Crystals that contain tellurium compared by longitudinal speed of sound, volume per atom, bulk modulus and Debye temperature

Each row gives one of 18 crystals that contain tellurium. The columns hold the longitudinal speed of sound, volume per atom, bulk modulus and Debye temperature, as calculated with SevenNet-0 in SevenNet. The calculations say nothing about whether these crystals can be made. Some have only been computed.

```json
[
  {"crystal": "Te2SO9 (Cmmm)", "longitudinal speed of sound (km/s)": 7.4, "volume per atom (Å³)": 13.45, "bulk modulus (GPa)": 114.96, "elastic Debye temperature (K)": 646},
  {"crystal": "Ca2TeO5 (C2/c)", "longitudinal speed of sound (km/s)": 5.9, "volume per atom (Å³)": 13.27, "bulk modulus (GPa)": 89.08, "elastic Debye temperature (K)": 461},
  {"crystal": "Zr2TeC (P6_3/mmc)", "longitudinal speed of sound (km/s)": 5.4, "volume per atom (Å³)": 18.48, "bulk modulus (GPa)": 125.44, "elastic Debye temperature (K)": 379},
  {"crystal": "SrMnTeO6 (P312)", "longitudinal speed of sound (km/s)": 5.3, "volume per atom (Å³)": 14.03, "bulk modulus (GPa)": 84.55, "elastic Debye temperature (K)": 391},
  {"crystal": "Sr2CuTeO6 (I4/m)", "longitudinal speed of sound (km/s)": 5.0, "volume per atom (Å³)": 13.05, "bulk modulus (GPa)": 108.52, "elastic Debye temperature (K)": 312},
  {"crystal": "Zn4Te2SeS (C2/m)", "longitudinal speed of sound (km/s)": 4.0, "volume per atom (Å³)": 21.06, "bulk modulus (GPa)": 70.66, "elastic Debye temperature (K)": 225},
  {"crystal": "La4TeSO4 (Cmmm)", "longitudinal speed of sound (km/s)": 4.0, "volume per atom (Å³)": 21.33, "bulk modulus (GPa)": 69.55, "elastic Debye temperature (K)": 217},
  {"crystal": "Zn4Te2SeS (Pm)", "longitudinal speed of sound (km/s)": 3.6, "volume per atom (Å³)": 25.65, "bulk modulus (GPa)": 49.16, "elastic Debye temperature (K)": 186},
  {"crystal": "Zn2TeSe (Pmn2_1)", "longitudinal speed of sound (km/s)": 3.6, "volume per atom (Å³)": 26.53, "bulk modulus (GPa)": 47.77, "elastic Debye temperature (K)": 197},
  {"crystal": "Zn2AlCuTe4 (Aem2)", "longitudinal speed of sound (km/s)": 3.6, "volume per atom (Å³)": 28.80, "bulk modulus (GPa)": 47.02, "elastic Debye temperature (K)": 193},
  {"crystal": "Mg3Zn2CdTe6 (Pm)", "longitudinal speed of sound (km/s)": 3.4, "volume per atom (Å³)": 33.06, "bulk modulus (GPa)": 36.21, "elastic Debye temperature (K)": 168},
  {"crystal": "Li2Ga2TeSe3 (C2)", "longitudinal speed of sound (km/s)": 3.3, "volume per atom (Å³)": 25.65, "bulk modulus (GPa)": 29.56, "elastic Debye temperature (K)": 190},
  {"crystal": "ZnCd3Te2Se2 (Cmm2)", "longitudinal speed of sound (km/s)": 3.2, "volume per atom (Å³)": 31.29, "bulk modulus (GPa)": 40.55, "elastic Debye temperature (K)": 161},
  {"crystal": "MgGa2Te2Se2 (C2)", "longitudinal speed of sound (km/s)": 3.0, "volume per atom (Å³)": 29.26, "bulk modulus (GPa)": 27.05, "elastic Debye temperature (K)": 171},
  {"crystal": "ZnNiTe2 (R3m)", "longitudinal speed of sound (km/s)": 3.0, "volume per atom (Å³)": 26.22, "bulk modulus (GPa)": 42.07, "elastic Debye temperature (K)": 136},
  {"crystal": "CdSn2Pb3Te6 (Cmmm)", "longitudinal speed of sound (km/s)": 2.9, "volume per atom (Å³)": 33.58, "bulk modulus (GPa)": 36.92, "elastic Debye temperature (K)": 164},
  {"crystal": "Ge6TeSe5 (Cm)", "longitudinal speed of sound (km/s)": 2.9, "volume per atom (Å³)": 25.27, "bulk modulus (GPa)": 28.47, "elastic Debye temperature (K)": 166},
  {"crystal": "MgPdTe4 (P2_1/c)", "longitudinal speed of sound (km/s)": 2.8, "volume per atom (Å³)": 27.05, "bulk modulus (GPa)": 41.97, "elastic Debye temperature (K)": 121}
]
```

Of all entries, Zr2TeC shows the highest bulk modulus (125.44 GPa). The lowest bulk modulus belongs to MgGa2Te2Se2 (27.05 GPa). Sorting by longitudinal speed of sound roughly sorts by bulk modulus in the same direction. The match is not exact.

Li2Ga2TeSe3 and MgPdTe4 do not fit the tendency. The longitudinal speed of sound is 3.3 km/s for Li2Ga2TeSe3 and 2.8 km/s for MgPdTe4. The bulk modulus is 29.56 GPa for Li2Ga2TeSe3 and 41.97 GPa for MgPdTe4, so the bulk modulus of Li2Ga2TeSe3 is lower. A similar longitudinal speed of sound does not mean a similar bulk modulus. Zr2TeC has 5.4 km/s and 125.44 GPa, while SrMnTeO6 has 5.3 km/s and 84.55 GPa. The 5 crystals that contain oxygen have a mean bulk modulus of 93.33 GPa. The others have a mean of 47.91 GPa.